Density, Debye temperature, band gap and elastic constant C13 for a set of crystals that contain chlorine

The following values of density, Debye temperature, band gap and elastic constant C13 were calculated for 6 crystals that contain chlorine with LDA, using SIESTA 5.4.2.

```json
[
  {"crystal": "NaLiCl2 (P4/mmm)", "density (g/cm³)": 2.28, "elastic Debye temperature (K)": 382.06, "band gap (eV)": 5.650, "C13 (GPa)": 14.82},
  {"crystal": "Li3BrCl2 (I4/mmm)", "density (g/cm³)": 2.83, "elastic Debye temperature (K)": 388.80, "band gap (eV)": 5.903, "C13 (GPa)": 17.09},
  {"crystal": "Mg4AsBr3Cl2 (P-62m)", "density (g/cm³)": 3.17, "elastic Debye temperature (K)": 207.13, "band gap (eV)": 2.168, "C13 (GPa)": 13.08},
  {"crystal": "Sn2SbCl (P-6m2)", "density (g/cm³)": 5.67, "elastic Debye temperature (K)": 170.04, "band gap (eV)": 0.000, "C13 (GPa)": 40.80},
  {"crystal": "Pd2NCl (P-4m2)", "density (g/cm³)": 7.50, "elastic Debye temperature (K)": 218.82, "band gap (eV)": 0.000, "C13 (GPa)": 114.91},
  {"crystal": "Pt2NCl (P-4m2)", "density (g/cm³)": 12.45, "elastic Debye temperature (K)": 160.78, "band gap (eV)": 0.000, "C13 (GPa)": 143.24}
]
```

Crystals with a higher density tend to have a higher elastic constant C13. Mg4AsBr3Cl2 and NaLiCl2 run against this tendency: Mg4AsBr3Cl2 has the higher density (3.17 g/cm³ against 2.28 g/cm³), yet its elastic constant C13 is lower (13.08 GPa against 14.82 GPa). The highest elastic constant C13 in the table belongs to Pt2NCl, at 143.24 GPa. The lowest elastic constant C13 belongs to Mg4AsBr3Cl2, at 13.08 GPa.

With LDA, calculated band gaps are typically below the measured values. LDA usually gives volumes slightly smaller than measured, and therefore densities slightly too high.